Elastic constant C33 and Young's modulus of crystals of space group P4/mmm

Each row of the table is one of 7 crystals of space group P4/mmm, and the columns give the elastic constant C33 and Young's modulus. These values were obtained by calculation with PBEsol in VASP.

| crystal | C33 (GPa) | Young's modulus (GPa) |
|---|---|---|
| TaNbB2 | 602.8 | 418.83 |
| TaNbCo6 | 406.9 | 371.87 |
| TiRuCN | 678.9 | 299.91 |
| NbRh | 406.6 | 242.01 |
| TaPd | 371.6 | 229.76 |
| Ta3W | 328.7 | 201.32 |
| RbTlH2 | 68.6 | 30.13 |

As a rough rule, crystals with a higher elastic constant C33 also tend to have a higher Young's modulus. TiRuCN and TaNbB2 run against this tendency. TiRuCN has the higher elastic constant C33 of the two (678.9 GPa and 602.8 GPa), while its Young's modulus is lower (299.91 GPa and 418.83 GPa). Averaged over the 3 crystals that contain niobium, the Young's modulus is 344.24 GPa, compared with 190.28 GPa for the remaining crystals. Scanning the Young's modulus column, you will find the largest value for TaNbB2, at 418.83 GPa, and the smallest for RbTlH2, at 30.13 GPa.